The table lists the distance to the site's neighbours and substitution energy of 16 point defects in crystals that contain magnesium, calculated with PBEsol in Quantum ESPRESSO.

| crystal | crystal structure | defect | mean distance to neighbours (Å) | substitution energy (eV) |
|---|---|---|---|---|
| MgZn2S3 | R3m | Ga-doped, cell of 24 atoms | 2.4441 | 1.482 |
| Li2MgSi | P-43m | N-doped, cell of 32 atoms | 3.0202 | 0.865 |
| Mg2Zn2Se3S | P3m1 | P-doped, cell of 32 atoms | 2.4375 | 3.159 |
| Mg2ZnO3 | P-3m1 | N-doped, +3% biaxial strain in the (0001) plane, cell of 24 atoms | 2.1396 | 4.986 |
| MgMnS3 | R-3 | V-doped, cell of 30 atoms | 2.3406 | -0.557 |
| MgPd5P | P4/mmm | Li-doped, cell of 28 atoms | 2.7736 | 1.266 |
| Mg5ZnO6 | C2/m | P-doped, cell of 24 atoms | 2.3377 | 7.685 |
| MgZn2 | cubic Laves | Ti-doped, cell of 24 atoms | 2.9668 | -0.181 |
| MgO | rock salt | Na-doped, cell of 32 atoms | 2.2220 | 4.647 |
| Mg2GeSnO6 | R3 | In-doped, cell of 40 atoms | 2.1877 | 2.899 |
| Mg5Au | R32 | Pt-doped, cell of 24 atoms | 2.9706 | -0.483 |
| MgZnO2 | R-3m | Ga-doped, cell of 28 atoms | 2.0808 | 1.196 |
| MgGeAs2 | I-42d | Ga-doped, cell of 32 atoms | 2.4445 | 0.212 |
| MgAlInO4 | Imma | Zn-doped, cell of 28 atoms | 2.0968 | 5.613 |
| Mg2Ge | antifluorite | As-doped, cell of 24 atoms | 2.8218 | -0.469 |
| Mg2TiO4 | Imma | N-doped, cell of 28 atoms | 2.0742 | 5.718 |

The substitution energy ranges from -0.557 eV for V-doped MgMnS3 to 7.685 eV for P-doped Mg5ZnO6. In general, the distance to the site's neighbours is smaller where the substitution energy is higher. Although N-doped Li2MgSi has a higher substitution energy than V-doped MgMnS3 (0.865 eV and -0.557 eV), its distance to the site's neighbours of 3.0202 Å is larger than the 2.3406 Å of V-doped MgMnS3. Among the crystals, the 7 that contain oxygen average 4.678 eV in substitution energy, against 0.588 eV for the remainder. Only neutral defects are treated, and the energies assume that atoms are exchanged with the pure elements.